Here we turn to 17 crystals of space group Pmm2. Their band gap and density, as listed in the table, come from calculations with PBE+D3(BJ) performed in Quantum ESPRESSO 7.5.

| crystal | band gap (eV) | density (g/cm³) |
|---|---|---|
| GeSn2C | 0.000 | 6.242 |
| SrCdAsCl | 0.000 | 4.916 |
| SrCdAsBr | 0.000 | 4.970 |
| AlAuTeSe | 0.000 | 7.544 |
| GeSn2Pb | 0.000 | 6.332 |
| SrPbAsI | 0.197 | 4.558 |
| LiAuICl | 1.288 | 5.810 |
| AuHg3SO | 0.000 | 10.892 |
| CdGeCl2O2 | 0.836 | 4.555 |
| In2BrClO2 | 2.112 | 5.058 |
| AlGaB2As2N2 | 0.000 | 4.013 |
| GaB3P2N2 | 0.279 | 2.946 |
| AlB3As4 | 0.000 | 3.909 |
| AlP3N4 | 0.000 | 3.221 |
| Al2B2AsPN2 | 0.000 | 2.996 |
| CdSn5O6 | 0.000 | 6.526 |
| SiGeSn2 | 0.000 | 5.020 |

Of the crystals listed, AuHg3SO has the highest density, at 10.892 g/cm³, and GaB3P2N2 the lowest, at 2.946 g/cm³. The density gives little indication of the band gap here. A mean density of 8.082 g/cm³ holds for the 3 crystals that contain gold, and one of 4.662 g/cm³ for all other entries. Calculations of this kind do not show whether all of these crystals can be made. Some of them exist only on paper.